## Calculated density, bulk modulus and transverse speed of sound for crystals that contain indium

I ran r2SCAN+D3(BJ) calculations in VASP for 10 crystals that contain indium. The table gives their density, bulk modulus and transverse speed of sound. Mean atomic mass needs no calculation here. The formula alone gives it.

```
crystal               mean atomic mass (u)  density (g/cm³)  bulk modulus (GPa)  transverse speed of sound (km/s)
InBN2 (P-4m2)                        38.41             6.41                 226                             4.244
AlGaIn2N4 (P-42m)                    47.80             6.11                 172                             3.640
AlGaIn2As4 (Pmm2)                    78.25             5.17                  68                             2.663
In2AsP (P-4m2)                       83.88             5.22                  66                             2.487
In3As2P (Imm2)                       87.55             5.35                  63                             2.403
InAlSb2 (P3m1)                       96.33             5.04                  51                             2.306
In2SbAs (P-4m2)                     106.58             5.65                  52                             2.077
LaIn3 (Cu3Au type)                  120.84             7.56                  58                             2.085
LuIn3 (Cu3Au type)                  129.86             9.23                  65                             1.781
In2Au (antifluorite)                142.20            10.17                  75                             1.518
```

The highest transverse speed of sound belongs to InBN2, with 4.244 km/s. The lowest belongs to In2Au, with 1.518 km/s. Mean atomic mass and transverse speed of sound mostly move in opposite directions. Where the mean atomic mass is higher, the transverse speed of sound is usually lower. Against this, LaIn3 has a higher mean atomic mass than In2SbAs (120.84 u against 106.58 u). Its transverse speed of sound, 2.085 km/s, is higher than that of In2SbAs, 2.077 km/s.